The table below lists the mean nearest-neighbour distance, density and formation energy of 13 crystals of space group Pmm2, as calculated with rev-vdW-DF2 in VASP. The mean atomic mass in the table is not a result of the calculations but follows from the formula.

| crystal | mean nearest-neighbour distance (Å) | density (g/cm³) | mean atomic mass (u) | formation energy (eV/atom) |
|---|---|---|---|---|
| AlB7Sb8 | 2.198 | 4.7 | 67.3 | 0.91 |
| ZrSi3C4 | 1.755 | 3.4 | 27.9 | 0.55 |
| AlGaB2P4 | 2.155 | 3.1 | 30.3 | 0.30 |
| GaIn2BN4 | 1.753 | 5.0 | 45.8 | 0.24 |
| FeCoPI | 2.248 | 6.1 | 68.2 | -0.11 |
| NiCuTeSe | 2.440 | 7.0 | 82.2 | -0.11 |
| NbW3Te8 | 2.743 | 9.0 | 138.8 | -0.14 |
| AlGaSbAs | 2.546 | 4.6 | 73.3 | -0.24 |
| Sc2GaBN4 | 1.758 | 3.4 | 28.3 | -0.49 |
| TaW3Se8 | 2.555 | 9.0 | 113.7 | -0.61 |
| CuSnO2 | 2.023 | 5.5 | 53.6 | -0.96 |
| WTe3O12 | 1.887 | 6.6 | 47.4 | -1.03 |
| LaCoSO2 | 2.081 | 5.9 | 52.4 | -1.97 |

For the 3 crystals that contain tungsten, the mean density is 8.2 g/cm³. For the remaining crystals it is 4.9 g/cm³. Crystals with a higher mean atomic mass mostly have a higher density as well. This does not hold for AlGaSbAs and WTe3O12. The mean atomic mass of AlGaSbAs is higher (73.3 u against 47.4 u), but its density is lower (4.6 g/cm³ against 6.6 g/cm³). Heavier atoms would by themselves give AlGaSbAs the higher density. The volume per atom of AlGaSbAs, 26.40 Å³, is however sufficiently above that of WTe3O12, 11.95 Å³, that AlGaSbAs is the less dense crystal, as follows from density being mean atomic mass divided by volume per atom.